Below you will find 10 crystals of three elements. Their band gap, refractive index and density were computed with PBEsol in Quantum ESPRESSO.

| crystal | structure | band gap (eV) | long-wavelength refractive index | density (g/cm³) |
|---|---|---|---|---|
| LiBO2 | I-42d | 7.16 | 1.722 | 2.882 |
| YAlO3 | R-3c | 5.06 | 2.069 | 5.405 |
| LaAlO3 | P6_3/mmc | 3.36 | 2.021 | 5.293 |
| K4H3Br | Pm-3m | 3.15 | 1.662 | 1.810 |
| AlCuCl4 | P-42c | 2.59 | 1.790 | 2.694 |
| KNaTe | Pnma | 2.00 | 2.127 | 3.179 |
| LaSeF | P6_3/mmc | 1.57 | 2.556 | 6.400 |
| Zn4Se3S | P-43m | 1.41 | 2.667 | 5.140 |
| Al3AsP2 | Imm2 | 1.33 | 2.959 | 2.842 |
| SrPH | R3m | 0.60 | 2.680 | 3.320 |

Among these crystals, Al3AsP2 has the highest refractive index (2.959) and K4H3Br the lowest (1.662). On the whole, a larger band gap goes with a lower refractive index in this table. Expect some exceptions. An example that breaks the pattern: YAlO3 (band gap 5.06 eV, refractive index 2.069) and K4H3Br (band gap 3.15 eV, refractive index 1.662). Although the band gap of YAlO3 is larger, its refractive index is higher. The 3 crystals that contain oxygen have a mean refractive index of 1.937. For the others the mean is 2.349.